## Calculated density of states near the Fermi level and work function for films with (11-20) faces

The table below lists the density of states near the Fermi level and work function of 11 films with (11-20) faces, all calculated with LDA in GPAW 26.7.0. The geometries used here were relaxed with PBEsol first.

| crystal | crystal structure | film | DOS within 0.2 eV of the Fermi level (states/eV per atom) | work function (eV) |
|---|---|---|---|---|
| Si2GeC(11-20) | R3m | 10.1 Å | 0.3 | 4.57 |
| AlCu(11-20) | WC type | 6.9 Å | 0.4 | 4.34 |
| PdPt(11-20) | R-3m | 9.6 Å | 1.9 | 5.37 |
| NbSiC2(11-20) | R3m | 8.0 Å | 0.3 | 4.34 |
| Mg2Zr5Be3B5(11-20) | – | 8 Å, Mg at the surface | 0.5 | 3.95 |
| WP(11-20) | WC type | 11.2 Å | 0.6 | 4.94 |
| Lu2YB6(11-20) | – | 10 Å, Y at the surface | 0.4 | 3.22 |
| WN(11-20) | WC type | 8.5 Å | 0.5 | 4.78 |
| WMoN(11-20) | R3m | 4.3 Å | 0.8 | 4.48 |
| CuIr(11-20) | WC type | 5.3 Å | 1.0 | 5.36 |
| TaNbN2(11-20) | P-6m2 | 5.9 Å | 0.5 | 4.43 |

Crystals with a larger work function mostly have a higher density of states near the Fermi level as well, though not in every case. This does not hold for Si2GeC(11-20) and Mg2Zr5Be3B5(11-20), though: the work function of Si2GeC(11-20) is larger (4.57 eV compared with 3.95 eV), yet its density of states near the Fermi level is lower than that of Mg2Zr5Be3B5(11-20) (0.3 states/eV per atom compared with 0.5 states/eV per atom).